Crystals that contain zinc compared by Poisson's ratio, band gap, elastic constant C33 and transverse speed of sound

The table below lists the Poisson's ratio, band gap, elastic constant C33 and transverse speed of sound of 14 crystals that contain zinc, all calculated with PBEsol in the unnamed code. Measured band gaps are usually larger than those calculated with PBEsol.

```
crystal       structure  Poisson's ratio  band gap (eV)  C33 (GPa)  transverse speed of sound (km/s)
ZnCu          NiAs type             0.34            0.0     251.73                             2.373
MnZnGe           P4/nmm             0.31            0.0     250.96                             2.647
ZnCo             P6/mmm             0.32            0.0     228.86                             2.664
ZnO            wurtzite             0.37            0.7     215.87                             2.652
ZnBe3SeS3           R3m             0.25            1.4     188.40                             3.819
Zn2SnS3           P-3m1             0.32            0.0     130.52                             2.551
Zn4TeSe2S          P3m1             0.31            0.3     122.07                             2.292
Zn6TeSe5           P3m1             0.31            0.4     119.44                             2.233
Y3Zn2Pd          P4/mmm             0.29            0.0     109.00                             2.398
Zn2Cd2TeSe2S       P3m1             0.34            0.0     103.35                             1.868
Zn2SeO            P-4m2             0.35            0.4      98.25                             2.319
Zn2GaAgS4         I-42m             0.33            1.5      97.13                             2.507
Zn2AlAuTe4        I-42m             0.32            0.7      71.58                             1.878
ZnAg2GeTe4          I-4             0.34            0.0      60.61                             1.688
```

ZnBe3SeS3 tops the list for transverse speed of sound with 3.819 km/s, while ZnAg2GeTe4 comes last with 1.688 km/s. Where the elastic constant C33 is higher, the transverse speed of sound is mostly higher too. Not every pair fits. With an elastic constant C33 of 251.73 GPa, ZnCu is ahead of ZnBe3SeS3 at 188.40 GPa, but its transverse speed of sound of 2.373 km/s is lower than the 3.819 km/s of ZnBe3SeS3. For transverse speed of sound, the 5 crystals that contain tellurium average 1.992 km/s, against 2.659 km/s for the others.